Worked example: maximum zone-centre phonon frequency without LO shift and basal-plane thermal expansion coefficient at 300 K of crystals of space group R-3m

Here 13 crystals of space group R-3m are set out with their maximum zone-centre phonon frequency without LO shift and basal-plane thermal expansion coefficient at 300 K. None of these figures is measured: each was computed with PET-OMAD-S in UPET 0.3.1.

| crystal | max. phonon at Γ, no LO shift (cm⁻¹) | basal-plane thermal expansion coefficient at 300 K (×10⁻⁶/K) |
|---|---|---|
| LiSbTe2 | 239.6 | 37 |
| Ni3Pb2Se2 | 298.1 | 29 |
| NaScSe2 | 279.3 | 17 |
| KYS2 | 265.8 | 15 |
| NaInO2 | 465.4 | 15 |
| NaTlO2 | 417.2 | 14 |
| KScO2 | 514.2 | 12 |
| GaCuO2 | 696.3 | 11 |
| InTlS2 | 265.0 | 10 |
| Sc2AlInN4 | 665.3 | 10 |
| ScAlIn2N4 | 634.5 | 10 |
| LiCoO2 | 593.5 | 10 |
| Al4C3 | 844.6 | 6 |

The highest maximum zone-centre phonon frequency without LO shift in the table belongs to Al4C3, at 844.6 cm⁻¹, and the lowest to LiSbTe2, at 239.6 cm⁻¹. The maximum zone-centre phonon frequency without LO shift and the basal-plane thermal expansion coefficient at 300 K broadly move in opposite directions: the crystals with a higher maximum zone-centre phonon frequency without LO shift are, for the most part, those with a smaller basal-plane thermal expansion coefficient at 300 K. Compare NaInO2 with InTlS2. The maximum zone-centre phonon frequency without LO shift of NaInO2 is higher (465.4 cm⁻¹ against 265.0 cm⁻¹), while its basal-plane thermal expansion coefficient at 300 K is larger (15 ×10⁻⁶/K against 10 ×10⁻⁶/K). Of the crystals listed, 3 contain aluminium. Their mean maximum zone-centre phonon frequency without LO shift is 714.8 cm⁻¹, against 403.4 cm⁻¹ for the others.